The density and volume per atom of crystals of space group P6_3mc that contain arsenic

Calculations with PBE in the unnamed code give the density and volume per atom of 11 crystals of space group P6_3mc that contain arsenic, collected in the table. The mean atomic mass requires no calculation, as the formula determines it.

| crystal | density (g/cm³) | mean atomic mass (u) | volume per atom (Å³) |
|---|---|---|---|
| Ga3Sb2As | 5.2 | 87.94 | 27.9 |
| AlIn2As3 | 4.9 | 80.23 | 27.4 |
| BiAs | 6.8 | 141.95 | 34.8 |
| GaIn2As3 | 5.2 | 87.35 | 27.7 |
| In3SbAs2 | 5.4 | 102.68 | 31.8 |
| As | 4.1 | 74.92 | 30.1 |
| AlB2As3 | 4.5 | 45.56 | 16.9 |
| In3Sb2As | 5.4 | 110.48 | 34.2 |
| Ga3As2P | 4.8 | 65.00 | 22.7 |
| AlGa2As3 | 4.6 | 65.20 | 23.6 |
| Ga3AsP2 | 4.4 | 57.67 | 21.8 |

The largest volume per atom belongs to BiAs (34.8 Å³), the smallest to AlB2As3 (16.9 Å³). In most cases, the mean atomic mass is higher where the volume per atom is larger. The trend does not hold for As and GaIn2As3. Although the volume per atom of As is larger (30.1 Å³ versus 27.7 Å³), its mean atomic mass, 74.92 u, is lower than that of GaIn2As3, 87.35 u. A mean volume per atom of 22.6 Å³ is found for the 3 crystals that contain aluminium, against 28.9 Å³ for all others.